# Calculated mean nearest-neighbour distances for crystals that contain lanthanum

For 15 crystals that contain lanthanum we calculated the mean nearest-neighbour distances with PBE in CP2K, and the table collects those values. The mean atomic mass isn't something we calculated. It follows directly from the formula.

| crystal | mean atomic mass (u) | mean nearest-neighbour distance (Å) |
|---|---|---|
| La5Sb3 (P6_3/mcm) | 132.48 | 3.278 |
| Cs2LaAgCl6 (Fm-3m) | 72.53 | 3.009 |
| LaInPtSi2 (Pmm2) | 101.00 | 2.666 |
| LaNi2Ge2 (Fmmm) | 80.31 | 2.579 |
| LaOF (P4/nmm) | 57.97 | 2.493 |
| LaSi2 (I4/mmm) | 65.03 | 2.487 |
| LaLuY2O6 (Pm) | 58.77 | 2.272 |
| La2Zr2O7 (Fd-3m) | 52.02 | 2.181 |
| LaTaPb2O6 (C2/m) | 83.03 | 2.141 |
| NaLaTi2O6 (Fm-3m) | 35.36 | 2.112 |
| La2Nb2O9 (C2/m) | 46.74 | 2.022 |
| LaCuO2 (R-3m) | 58.61 | 1.990 |
| La2Ti2O7 (Cmc2_1) | 44.14 | 1.979 |
| LaScTa2O8 (I-4) | 56.15 | 1.958 |
| LaHO2 (P2_1/m) | 42.98 | 1.698 |

The mean nearest-neighbour distance spans from 1.698 Å for LaHO2 up to 3.278 Å for La5Sb3. There's a tendency here. Where the mean atomic mass is higher, the mean nearest-neighbour distance is usually larger as well. Not every crystal fits, though. LaTaPb2O6 has a mean atomic mass of 83.03 u against 57.97 u for LaOF, but its mean nearest-neighbour distance, at 2.141 Å, is smaller than the 2.493 Å of LaOF.

These calculations do not settle whether the crystals can be made. Some of them have only ever existed on paper.